Computed volume per atom, basal-plane phonon-limited hole mobility at 300 K, lattice parameter c and Young's modulus for crystals of space group P3m1 that contain hydrogen

For 6 crystals of space group P3m1 that contain hydrogen, the volume per atom, basal-plane phonon-limited hole mobility at 300 K, lattice parameter c and Young's modulus have been calculated with PBEsol, using Quantum ESPRESSO. The results are collected in the table below. The mobility also draws on other calculations: HSE06 bands from VASP, and GGA electron–phonon couplings from Quantum ESPRESSO.

| crystal | volume per atom (Å³) | basal-plane phonon-limited hole mobility at 300 K (cm²/(V s)) | c (Å) | Young's modulus (GPa) |
|---|---|---|---|---|
| CaAlSiH | 16.721 | 419.03 | 4.547 | 99.4 |
| CaGaSiH | 16.440 | 459.61 | 4.621 | 108.2 |
| SrAlGeH | 18.722 | 264.60 | 4.837 | 100.1 |
| SrGaGeH | 18.527 | 429.23 | 4.856 | 100.9 |
| BaAlSiH | 20.346 | 122.45 | 5.082 | 98.6 |
| BaGaGeH | 20.567 | 327.54 | 5.109 | 91.8 |

At the upper end of the range, CaGaSiH reaches a Young's modulus of 108.2 GPa. At the lower end stands BaGaGeH, with 91.8 GPa. The table shows a tendency for the volume per atom to decrease as the Young's modulus increases, though not without exceptions. The comparison of SrAlGeH with CaAlSiH runs against this tendency. Although the Young's modulus of SrAlGeH is higher, at 100.1 GPa compared with 99.4 GPa, its volume per atom of 18.722 Å³ is larger than the 16.721 Å³ of CaAlSiH. Taking separately the 3 crystals that contain germanium, one obtains a mean Young's modulus of 97.6 GPa. The other crystals give a mean of 102.1 GPa.